# Calculated band gap and volume per atom of crystals that contain iodine

Calculations with PBEsol in the unnamed code gave the band gap and volume per atom of 12 crystals that contain iodine. These values are collected in the table. Unlike the other columns, the mean atomic mass is fixed by the formula. It was not calculated. Band gaps from PBEsol usually fall short of measured ones.

```
crystal           structure  band gap (eV)  mean atomic mass (u)  volume per atom (Å³)
NaCdI3     cubic perovskite            0.0                103.22                 39.78
CuI                  P4/nmm            1.5                 95.22                 25.99
SbSI                   Pnma            1.6                 93.57                 28.99
AgI2                  P-4m2            0.0                120.56                 34.02
VI3                P6_3/mmc            0.0                107.91                 40.63
CsPbI3     cubic perovskite            1.2                144.16                 48.76
Cs2HfI6               Fm-3m            2.0                133.97                 42.50
Na2I           antifluorite            0.0                 57.63                 39.30
H2CI2                  Fmm2            2.6                 53.57                 21.53
KI                NiAs type            3.8                 83.00                 43.11
MgI                wurtzite            0.0                 75.60                 33.88
Cs2TlAsI6             Fm-3m            0.6                130.65                 43.71
```

The volume per atom tends to follow the mean atomic mass. It is mostly larger where the mean atomic mass is higher. AgI2 and KI break the tendency. With 120.56 u, the mean atomic mass of AgI2 is higher than the 83.00 u of KI. Its volume per atom, 34.02 Å³, is smaller than the 43.11 Å³ of KI. For CsPbI3, the volume per atom is 48.76 Å³. No other crystal here reaches that. At the other end stands H2CI2, with 21.53 Å³. The crystals that contain caesium number 3. They have a mean volume per atom of 44.99 Å³. For the rest it is 34.14 Å³.